# Computed data for crystals of the Cu3Au type: lattice parameter a and Young's modulus

Listed below are the lattice parameter a and Young's modulus of 11 crystals of the Cu3Au type. All values were calculated with r2SCAN in VASP.

```json
[
  {"crystal": "TaHg3", "a (Å)": 4.305, "Young's modulus (GPa)": 114.94},
  {"crystal": "La3Al", "a (Å)": 4.988, "Young's modulus (GPa)": 52.07},
  {"crystal": "ScPd3", "a (Å)": 3.981, "Young's modulus (GPa)": 173.83},
  {"crystal": "ZrPd3", "a (Å)": 4.002, "Young's modulus (GPa)": 218.24},
  {"crystal": "ScIn3", "a (Å)": 4.497, "Young's modulus (GPa)": 65.80},
  {"crystal": "ThY3", "a (Å)": 5.080, "Young's modulus (GPa)": 56.79},
  {"crystal": "YPd3", "a (Å)": 4.099, "Young's modulus (GPa)": 155.88},
  {"crystal": "LaGe3", "a (Å)": 4.440, "Young's modulus (GPa)": 103.74},
  {"crystal": "PdPt3", "a (Å)": 3.932, "Young's modulus (GPa)": 167.28},
  {"crystal": "Th3Y", "a (Å)": 5.060, "Young's modulus (GPa)": 84.26},
  {"crystal": "LuGa3", "a (Å)": 4.170, "Young's modulus (GPa)": 118.99}
]
```

In general, the Young's modulus is lower for crystals whose lattice parameter a is larger. Against this tendency, ZrPd3 has a larger lattice parameter a than PdPt3 (4.002 Å and 3.932 Å) and still a higher Young's modulus (218.24 GPa and 167.28 GPa). Averaged over the 4 crystals that contain palladium, the lattice parameter a is 4.003 Å. The remaining crystals average 4.649 Å. Of all entries, ThY3 has the largest lattice parameter a and PdPt3 the smallest lattice parameter a, with 5.080 Å and 3.932 Å.